For 6 crystals of space group P4_12_12, the density and static permittivity were calculated with PBEsol. The program used was VASP. The table below shows the results.

| crystal | density (g/cm³) | static relative permittivity |
|---|---|---|
| LiInO2 | 4.739 | 7.8 |
| GeF2 | 3.848 | 20.0 |
| LiAlO2 | 2.611 | 6.1 |
| SnF2 | 4.990 | 17.5 |
| SO2 | 1.782 | 5.2 |
| PbF2 | 7.671 | 18.8 |

The density is highest for PbF2, at 7.671 g/cm³, and lowest for SO2, at 1.782 g/cm³. Crystals with a higher density mostly have a higher static permittivity as well. This is a tendency, not a strict rule. Compare SnF2 and GeF2. SnF2 has the higher density, 4.990 g/cm³ against 3.848 g/cm³. Its static permittivity, however, is lower: 17.5 against 20.0. The series GeF2 3.848 g/cm³, SnF2 4.990 g/cm³, PbF2 7.671 g/cm³ differs in one element only, which moves down a group of the periodic table. Along the series the density increases at every step. For the 3 crystals that contain oxygen, the mean density is 3.044 g/cm³, compared with 5.503 g/cm³ for the others.